## Crystals that contain caesium: density and formation energy

For 10 crystals that contain caesium, the table gives the density and formation energy as obtained from PBEsol+D3(BJ) calculations carried out with SIESTA.

| crystal | structure | density (g/cm³) | formation energy (eV/atom) |
|---|---|---|---|
| CsAg3S2 | C2/m | 6.55 | -0.55 |
| CsPbF3 | cubic perovskite | 6.03 | -2.66 |
| CsCu3S2 | C2/m | 6.02 | -0.60 |
| Cs2InTlF6 | Fm-3m | 5.71 | -2.69 |
| CsCdCO3F | P-6m2 | 5.07 | -1.82 |
| Cs2Tl2BrCl5 | I4mm | 4.64 | -1.58 |
| Cs2NaLaBr4Cl2 | I4/mmm | 3.99 | -2.32 |
| Cs4SeS4 | P-43m | 3.91 | -0.99 |
| Cs2LiBiCl6 | P4/mmm | 3.91 | -1.84 |
| Cs2NaLaCl6 | Fm-3m | 3.45 | -2.45 |

- Knowing the formation energy of a crystal in this table tells us little about its density.
- The mean density is 4.00 g/cm³ for the 4 crystals that contain chlorine and 5.55 g/cm³ for all other crystals in the table.
- The density ranges from 3.45 g/cm³ for Cs2NaLaCl6 to 6.55 g/cm³ for CsAg3S2.